**Films that contain silicon: ionisation energy, band gap and electron affinity**

This entry collects the ionisation energy, band gap and electron affinity of 10 films that contain silicon. The values are results of optB88-vdW calculations performed with SIESTA 5.4.2. All structures used here were first relaxed with PBEsol.

```
crystal         crystal structure   film  ionisation energy (eV)  band gap (eV)  electron affinity (eV)
ZrSiC2(11-20)                 R3m  9.9 Å                   3.580            0.8                     2.8
Mg2SiSnN4(100)                I-4  4.7 Å                   4.452            0.9                     3.6
TiPdSi2(010)               Pmc2_1  4.8 Å                   4.721            0.2                     4.5
Si2GeC(11-20)                P3m1  7.0 Å                   4.756            0.3                     4.4
Si2Ge2SnC(100)               Imm2  3.6 Å                   4.862            0.9                     3.9
ZnSiN2(11-20)                 R3m  6.1 Å                   5.750            1.6                     4.2
Si2GeN4(010)               P2_1/m  7.4 Å                   5.946            0.9                     5.0
Si3N4(0001)                P6_3/m  4.4 Å                   5.967            1.2                     4.8
LaNbSi2O8(100)              I-4m2  3.4 Å                   6.755            1.2                     5.6
SiGeO4(010)                  Cmmm  6.1 Å                   8.182            2.4                     5.8
```

At the upper end of the range in band gap stands SiGeO4(010), with 2.4 eV. At the lower end stands TiPdSi2(010), with 0.2 eV. In general, a higher ionisation energy is accompanied by a larger band gap, though the relation is not strict. The tendency does not hold for TiPdSi2(010) and ZrSiC2(11-20). With an ionisation energy of 4.721 eV, TiPdSi2(010) lies above ZrSiC2(11-20) at 3.580 eV, yet the band gap of TiPdSi2(010) is smaller, with 0.2 eV against 0.8 eV.